### Crystals that contain tin: effective electron mass and band gap

Calculated effective electron mass and band gap of 10 crystals that contain tin. Method vdW-DF, program SIESTA 5.4.2. Geometries come from a relaxation with PBEsol.

| crystal | electron mass (mₑ) | band gap (eV) |
|---|---|---|
| BaAl2SnO6 (R32) | 0.2 | 0.41 |
| HfSi3GeSnN8 (Pm) | 0.4 | 2.08 |
| MgZnSn2O6 (Pm) | 0.2 | 0.58 |
| SiGeSn2N4 (Cm) | 0.3 | 0.77 |
| Si3Ge3SnC (Cm) | 0.3 | 0.38 |
| Ba2ZrSnO6 (P4/mmm) | 0.4 | 3.27 |
| Si3SnO8 (P2/m) | 0.5 | 3.01 |
| MgZnSn2O4 (Pm) | 0.5 | 1.71 |
| MgGe2SnN4 (Cm) | 0.6 | 0.93 |
| HfSnS4 (Imma) | 0.3 | 0.40 |

Ba2ZrSnO6 has the largest band gap (3.27 eV), and Si3Ge3SnC has the smallest band gap (0.38 eV). Effective electron mass and band gap tend to rise together in this table. An exception is MgGe2SnN4: its effective electron mass is larger than that of Ba2ZrSnO6 (0.6 mₑ against 0.4 mₑ), yet its band gap is smaller (0.93 eV against 3.27 eV).